Point defects in crystals that contain tellurium: substitution energy and maximum gap near the Fermi level

For 11 point defects in crystals that contain tellurium, the table gives the substitution energy and maximum gap near the Fermi level that GPAW yields at the r2SCAN level.

| crystal | crystal structure | defect | substitution energy (eV) | max. gap near the Fermi level (eV) |
|---|---|---|---|---|
| ZnTe | zinc blende | Si-doped, cell of 32 atoms | 2.9 | 0.89 |
| Mg2Cd3Te5 | R3m | Li-doped, cell of 30 atoms | 1.2 | 1.65 |
| Cd2HgTe3 | Pm | Zn-doped, cell of 24 atoms | 0.1 | 0.56 |
| Ga3CuAs2Te2 | P-4m2 | Bi-doped, cell of 32 atoms | 1.1 | 0.21 |
| Y4Te4SeS | Imm2 | I-doped, cell of 30 atoms | 0.3 | 1.24 |
| Bi3SbTe6 | – | Mg-doped, sheet, cell of 20 atoms | -0.7 | 1.17 |
| Cd5Te4S | R3m | Se-doped, cell of 30 atoms | -0.4 | 0.71 |
| MgZn5Te3S3 | P3m1 | I-doped, cell of 36 atoms | 1.8 | 0.92 |
| NbAu3Te4 | P-43m | Se-doped, cell of 32 atoms | -0.2 | 1.15 |
| Ge2SnTe3 | Cm | Sb-doped, cell of 24 atoms | 1.0 | 0.31 |
| CdTe | zinc blende | Hg-doped, cell of 32 atoms | 0.7 | 1.03 |

Sorting by the substitution energy leaves the maximum gap near the Fermi level without any clear pattern. The maximum gap near the Fermi level ranges from 0.21 eV for Bi-doped Ga3CuAs2Te2 to 1.65 eV for Li-doped Mg2Cd3Te5.

All defects here carry no charge. Their energies assume that atoms are exchanged with the pure elements.